For 11 point defects in crystals that contain boron, I give the maximum gap near the Fermi level and distance to the site's neighbours below. These are calculated values, obtained with LDA as implemented in GPAW 26.7.0.

| crystal | crystal structure | defect | max. gap near the Fermi level (eV) | mean distance to neighbours (Å) |
|---|---|---|---|---|
| AlBO3 | R-3c | 16.7% P | 1.16 | 1.82 |
| CuBS2 | I-42d | 25% Zn | 1.39 | 2.27 |
| AlBAs2 | R3m | S-doped, cell of 28 atoms | 0.43 | 1.99 |
| BN | – | Al-doped, sheet, cell of 32 atoms | 3.83 | 1.72 |
| B3SbAs2 | Imm2 | Te-doped, cell of 30 atoms | 0.74 | 2.23 |
| B2SbAs | R3m | Ge-doped, cell of 28 atoms | 0.54 | 2.45 |
| Al3BAs4 | R3m | Ga-doped, cell of 32 atoms | 0.42 | 2.41 |
| Al3BN4 | P-43m | Hg-doped, cell of 32 atoms | 3.03 | 2.21 |
| BP | zinc blende | S-doped, cell of 54 atoms | 1.09 | 1.96 |
| AlBN2 | – | Zn-doped, sheet, cell of 32 atoms | 3.35 | 1.85 |
| Ga5BP6 | P3m1 | S-doped, cell of 36 atoms | 0.51 | 2.39 |

I find the largest maximum gap near the Fermi level for Al-doped BN (3.83 eV) and the smallest for Ga-doped Al3BAs4 (0.42 eV). As a rule, the distance to the site's neighbours is smaller where the maximum gap near the Fermi level is larger, with some exceptions. CuBS2 with 25% Zn and S-doped AlBAs2 do not fit the tendency. With 1.39 eV against 0.43 eV, CuBS2 with 25% Zn has the larger maximum gap near the Fermi level, while its distance to the site's neighbours of 2.27 Å is larger than the 1.99 Å of S-doped AlBAs2. For the 3 entries that contain nitrogen, the mean maximum gap near the Fermi level comes to 3.40 eV. For the others it is 0.79 eV.